## Point defects in crystals that contain rubidium: gap between filled and empty levels and substitution energy

We calculated the gap between filled and empty levels and substitution energy of 14 point defects in crystals that contain rubidium. The method was PBEsol, and the program was Quantum ESPRESSO 7.5.

| crystal | crystal structure | defect | gap between filled and empty levels (eV) | substitution energy (eV) |
|---|---|---|---|---|
| CsRbSnI6 | F-43m | Al-doped, cell of 36 atoms | 0.00 | -0.34 |
| Rb2MgF4 | I4/mmm | Na-doped, cell of 35 atoms | 0.00 | 5.77 |
| Rb2Ca2SbAs | P4mm | Ba-doped, +1.5% biaxial strain in the (001) plane, cell of 24 atoms | 0.00 | 0.39 |
| Rb4HCl3 | P4/mmm | F-doped, cell of 32 atoms | 3.13 | -1.14 |
| CsRbNiF6 | F-43m | Ba-doped, cell of 36 atoms | 0.00 | -3.83 |
| RbKSe3 | P1 | As-doped, cell of 30 atoms | 0.00 | 1.69 |
| RbCuO | I4/mmm | Ag-doped, cell of 36 atoms | 1.12 | 0.57 |
| Rb2ICl | P4/mmm | Te-doped, cell of 32 atoms | 0.61 | 3.21 |
| Rb2SnCl6 | Fm-3m | K-doped, cell of 36 atoms | 2.41 | 0.16 |
| CsRbIn2Te4 | C2 | As-doped, cell of 32 atoms | 0.14 | 1.63 |
| RbYSO | Pmm2 | Te-doped, cell of 32 atoms | 1.07 | 1.28 |
| Rb2Te | antifluorite | S-doped, cell of 24 atoms | 1.85 | 0.00 |
| CsRbCl2 | P4/mmm | S-doped, cell of 32 atoms | 0.30 | 3.39 |
| CsRb3H4 | Pm-3m | Ba-doped, cell of 32 atoms | 0.00 | -0.15 |

The data give no sign of a systematic connection between substitution energy and gap between filled and empty levels.

All defects are neutral. Their energies refer to atoms exchanged with the pure elements.